Below, Fermi velocity and density of states near the Fermi level for 17 crystals of three elements. All of it was calculated in CP2K 2026.2 at the PBE level. Structure relaxation was done first, with r2SCAN, and the values here build on those structures.

```
crystal,structure,mean Fermi velocity (×10⁵ m/s),DOS within 0.2 eV of the Fermi level (states/eV per atom)
MoSiC2,R3m,3.1,0.38
MoGeC2,R3m,3.1,0.38
TiZnPt2,Heusler,4.5,0.69
InCuAg2,P-6m2,10.6,0.27
HfMoN2,P-6m2,2.6,0.59
VWC2,P-4m2,3.6,0.62
TiTaCu2,Heusler,2.1,1.15
AlCu2Ru,Heusler,3.8,0.62
TiSiC2,R3m,1.8,0.25
TiMoC,R3m,2.6,0.74
ZrMoN2,P-6m2,2.5,0.41
InCuPd2,P-6m2,6.2,0.42
ZrTaSi2,P4/mmm,4.6,0.53
GaAgTe2,R-3m,6.6,0.53
TiVC,R3m,2.7,0.88
HfGa2Ag,P4/mmm,7.3,0.32
ZrWC,P3m1,2.1,0.51
```

Knowing the Fermi velocity here tells you little about the density of states near the Fermi level. The density of states near the Fermi level spans from TiSiC2, at 0.25 states/eV per atom, to TiTaCu2, at 1.15 states/eV per atom.